### Films with (11-20) faces and their calculated minimum direct gap, ionisation energy and electron affinity

The table below lists the minimum direct gap, ionisation energy and electron affinity of 13 films with (11-20) faces, as calculated with PBE in PySCF. The geometries entering the workflow had already been relaxed using PBEsol, not the method of the property calculations.

```
crystal           crystal structure                   film  minimum direct gap (eV)  ionisation energy (eV)  electron affinity (eV)
TlBiS2(11-20)                  R-3m                  4.1 Å                    2.101                    4.94                     3.1
Cd2TeS(11-20)                  P3m1                  4.3 Å                    2.443                    5.77                     3.3
AlInAs2(11-20)                  R3m                  4.2 Å                    1.931                    5.26                     3.5
Sn2TeS(11-20)                  R-3m                  4.3 Å                    1.334                    4.74                     3.6
GeTe(11-20)                     R3m                  4.2 Å                    0.678                    4.41                     3.9
GeSnTeSe(11-20)                 R3m                  8.4 Å                    0.758                    4.62                     4.0
CdS(11-20)                        –  8 Å, S at the surface                    1.986                    6.05                     4.1
GeSnPCl(11-20)                  R3m                  7.8 Å                    0.554                    4.56                     4.1
ZnCdHgSe3(11-20)               P3m1                  6.3 Å                    1.339                    5.54                     4.2
In5As4P(11-20)                  R3m                  6.4 Å                    0.776                    4.86                     4.4
InBP2(11-20)                    R3m                  7.3 Å                    0.805                    5.05                     4.4
CdHgS2(11-20)                   R3m                  8.3 Å                    1.208                    5.77                     4.6
AlIn4AsP4(11-20)                R3m                  6.2 Å                    0.697                    5.37                     4.8
```

Across the table, crystals with a larger minimum direct gap mostly have a higher ionisation energy as well, although the link is not strict. A counterexample appears with TlBiS2(11-20) and CdHgS2(11-20): with 2.101 eV against 1.208 eV, TlBiS2(11-20) has the larger minimum direct gap, and still its ionisation energy is lower, at 4.94 eV compared with 5.77 eV.

Of the crystals in the table, Cd2TeS(11-20) has the largest minimum direct gap, at 2.443 eV, and GeSnPCl(11-20) the smallest minimum direct gap, at 0.554 eV. A mean minimum direct gap of 1.814 eV is found for the 5 crystals that contain sulfur, and one of 0.942 eV for the remaining crystals.